Below are PET-OMAD-S results for 10 point defects in crystals that contain selenium. The calculations were run in UPET and give the substitution energy, distance to the site's neighbours and change in volume per atom of each crystal.

```
crystal       crystal structure                      defect  substitution energy (eV)  mean distance to neighbours (Å)  change in volume (%)
InAgSe2                    R-3m  Cl-doped, cell of 52 atoms                      -0.8                             2.88                   0.3
Bi2Sb2Te3Se3               C2/m   P-doped, cell of 30 atoms                       1.0                             2.69                  -1.1
Zn2Cd2SeS3                 P3m1  Li-doped, cell of 32 atoms                      -0.3                             2.43                   0.1
Sn4Pb2Se3S3                  Pm  Bi-doped, cell of 24 atoms                       1.6                             3.07                   1.5
Cu3SbSe4                  I-42m  Ti-doped, cell of 32 atoms                      -2.2                             2.42                  -1.8
Cu2ZnSnSe4                  I-4   Y-doped, cell of 32 atoms                      -2.6                             2.69                   0.7
Cd4Te2SeS                   R3m  Ag-doped, cell of 32 atoms                       1.2                             2.64                  -0.6
Cd3HgTe3Se                  R3m  Cl-doped, cell of 32 atoms                      -0.3                             3.00                   1.4
Mg2HgTe2Se                I-4m2  Cu-doped, cell of 30 atoms                       0.4                             2.55                  -2.3
Ge2SnTe2Se                 P3m1   S-doped, cell of 24 atoms                       0.0                             2.87                  -0.7
```

Of all crystals listed, Bi-doped Sn4Pb2Se3S3 has the largest change in volume per atom (1.5 %). Cu-doped Mg2HgTe2Se has the smallest change in volume per atom (-2.3 %). There is a tendency for distance to the site's neighbours and change in volume per atom to move in the same direction. Crystals with a larger distance to the site's neighbours mostly show a larger change in volume per atom. The trend does not hold for P-doped Bi2Sb2Te3Se3 and Li-doped Zn2Cd2SeS3. P-doped Bi2Sb2Te3Se3 has a larger distance to the site's neighbours than Li-doped Zn2Cd2SeS3 (2.69 Å and 2.43 Å). Its change in volume per atom of -1.1 % is still smaller than the 0.1 % of Li-doped Zn2Cd2SeS3. Li-doped Zn2Cd2SeS3 and Ti-doped Cu3SbSe4 have nearly the same distance to the site's neighbours, at 2.43 Å and 2.42 Å. Their changes in volume per atom differ clearly, at 0.1 % and -1.8 %.